Films that contain cobalt: density of states near the Fermi level and work function

The table below lists the density of states near the Fermi level and work function of 8 films that contain cobalt, all calculated with PBE in GPAW. The geometries come from an earlier relaxation with LDA.

```json
[
  {"crystal": "Co2NiSi6(001)", "crystal structure": "Immm", "film": "11.2 Å", "DOS within 0.2 eV of the Fermi level (states/eV per atom)": 0.4, "work function (eV)": 4.9},
  {"crystal": "Al9Co5Ag6(111)", "crystal structure": "–", "film": "11 Å, Ag at the surface", "DOS within 0.2 eV of the Fermi level (states/eV per atom)": 0.5, "work function (eV)": 4.7},
  {"crystal": "Al3Co(111)", "crystal structure": "–", "film": "11 Å, Al at the surface", "DOS within 0.2 eV of the Fermi level (states/eV per atom)": 0.5, "work function (eV)": 4.3},
  {"crystal": "CoOsSb4(110)", "crystal structure": "P2/m", "film": "11.3 Å", "DOS within 0.2 eV of the Fermi level (states/eV per atom)": 0.5, "work function (eV)": 4.5},
  {"crystal": "Al9Co5Sb6(111)", "crystal structure": "–", "film": "11 Å, Sb at the surface", "DOS within 0.2 eV of the Fermi level (states/eV per atom)": 0.6, "work function (eV)": 3.6},
  {"crystal": "FeCo(110)", "crystal structure": "–", "film": "12 Å, Fe at the surface", "DOS within 0.2 eV of the Fermi level (states/eV per atom)": 0.7, "work function (eV)": 4.9},
  {"crystal": "Al2CoRu(001)", "crystal structure": "P2_1", "film": "4.7 Å", "DOS within 0.2 eV of the Fermi level (states/eV per atom)": 1.1, "work function (eV)": 4.3},
  {"crystal": "Co2C(001)", "crystal structure": "Pnnm", "film": "7.1 Å", "DOS within 0.2 eV of the Fermi level (states/eV per atom)": 1.4, "work function (eV)": 5.1}
]
```

Knowing the density of states near the Fermi level of a crystal in this set tells you little about its work function. Of all entries, Co2C(001) has the highest density of states near the Fermi level at 1.4 states/eV per atom, and Co2NiSi6(001) has the lowest density of states near the Fermi level at 0.4 states/eV per atom.